Product of resistivity and mean free path, longitudinal speed of sound, Drude plasma energy and maximum zone-centre phonon frequency without LO shift of crystals that contain silver

Values of product of resistivity and mean free path, longitudinal speed of sound, Drude plasma energy and maximum zone-centre phonon frequency without LO shift for 7 crystals that contain silver follow. They were calculated with PBEsol in the unnamed plane-wave code.

| crystal | resistivity × mean free path (×10⁻¹⁶ Ω m²) | longitudinal speed of sound (km/s) | Drude plasma energy (eV) | max. phonon at Γ, no LO shift (cm⁻¹) |
|---|---|---|---|---|
| AgMo3 (Cu3Au type) | 7.415 | 5.927 | 6.8 | 237.39 |
| AgIrRuMo (P3m1) | 7.643 | 5.176 | 6.1 | 262.40 |
| TiCu4Ag (F-43m) | 10.313 | 5.369 | 3.6 | 366.56 |
| Sc2GaAg (P4/mmm) | 11.471 | 4.907 | 4.2 | 240.92 |
| TiTaAg2 (P-6m2) | 11.651 | 4.322 | 4.5 | 220.45 |
| AlAg (P-3m1) | 11.763 | 4.456 | 6.7 | 331.60 |
| SrCuAgGe2 (I-4m2) | 13.616 | 4.331 | 5.7 | 214.12 |

Crystals with a higher longitudinal speed of sound mostly have a smaller product of resistivity and mean free path. TiCu4Ag is an exception: its longitudinal speed of sound is higher than that of AgIrRuMo (5.369 km/s against 5.176 km/s), yet its product of resistivity and mean free path is larger (10.313 ×10⁻¹⁶ Ω m² against 7.643 ×10⁻¹⁶ Ω m²). The highest longitudinal speed of sound belongs to AgMo3, at 5.927 km/s. The lowest longitudinal speed of sound belongs to TiTaAg2, at 4.322 km/s.